**Table of distance to the site's neighbours, substitution energy and density of states near the Fermi level for a set of point defects in crystals that contain sulfur**

Listed below are the distance to the site's neighbours, substitution energy and density of states near the Fermi level of 11 point defects in crystals that contain sulfur. All values are calculated, with HSE06 as the method and the unnamed code as the program.

```
crystal    crystal structure                      defect  mean distance to neighbours (Å)  substitution energy (eV)  DOS within 0.4 eV of the Fermi level (states/eV per atom)
NbS                NiAs type   N-doped, cell of 36 atoms                            2.294                       1.1                                                        0.5
ScS                rock salt   Y-doped, cell of 54 atoms                            2.680                      -0.2                                                        0.4
TiS                NiAs type   V-doped, cell of 36 atoms                            2.434                       1.1                                                        0.4
V5S4                    I4/m  Ni-doped, cell of 27 atoms                            2.462                       1.4                                                        0.3
Cu3SbS4                I-42m  Ti-doped, cell of 32 atoms                            2.284                      -2.8                                                        0.3
Zr2S               CdI2 type  Te-doped, cell of 27 atoms                            2.741                       3.1                                                        0.3
Nb3S4                 P6_3/m  Ta-doped, cell of 28 atoms                            2.600                       0.3                                                        0.3
V2AuPdS4               P-3m1  Mn-doped, cell of 32 atoms                            2.281                       3.6                                                        0.3
Cu2GeSe2S               Imm2  Sb-doped, cell of 30 atoms                            2.641                       0.5                                                        0.2
Cu2GeS3                 Imm2  As-doped, cell of 30 atoms                            2.345                       1.8                                                        0.1
CuAsS                   Pnma   P-doped, cell of 48 atoms                            2.299                      -0.1                                                        0.0
```

The data do not show any evident connection between the distance to the site's neighbours and the substitution energy. Taking separately the 4 crystals that contain copper, one obtains a mean substitution energy of -0.1 eV. The other crystals give a mean of 1.5 eV. The defect energies are stated for neutral defects, with atoms exchanged with the pure elements.